The table below collects the effective electron mass and density of 11 crystals that contain sulfur, all of which were calculated at the LDA level with CP2K.

| crystal | structure | electron mass (mₑ) | density (g/cm³) |
|---|---|---|---|
| Zn2CdHgS4 | Pm | 0.09 | 5.53 |
| Cd5HgS6 | P3m1 | 0.07 | 5.40 |
| Zn2TeS | P-4m2 | 0.12 | 5.29 |
| Zn3Se2S | P3m1 | 0.11 | 5.15 |
| MgCd3HgS5 | R3m | 0.08 | 4.98 |
| GaInS2 | P3m1 | 0.14 | 4.56 |
| AlGaAg2S4 | I-4 | 0.17 | 4.51 |
| Zn8SeS7 | P3m1 | 0.15 | 4.50 |
| AlInS3 | R32 | 0.13 | 4.14 |
| Mg3Zn2S5 | I4/mmm | 0.54 | 3.66 |
| Al3GaTeSeS2 | P1 | 0.42 | 3.51 |

Cd5HgS6 has the smallest effective electron mass in the table, 0.07 mₑ, whereas that of Mg3Zn2S5, 0.54 mₑ, is the largest. The data suggest that the effective electron mass is generally smaller in crystals whose density is higher. A counterexample is provided by Zn2TeS, whose density is higher than that of MgCd3HgS5 (5.29 g/cm³ against 4.98 g/cm³) while its effective electron mass is larger (0.12 mₑ against 0.08 mₑ). Averaged over the 3 crystals that contain cadmium, the effective electron mass is 0.08 mₑ, while the other crystals average 0.22 mₑ.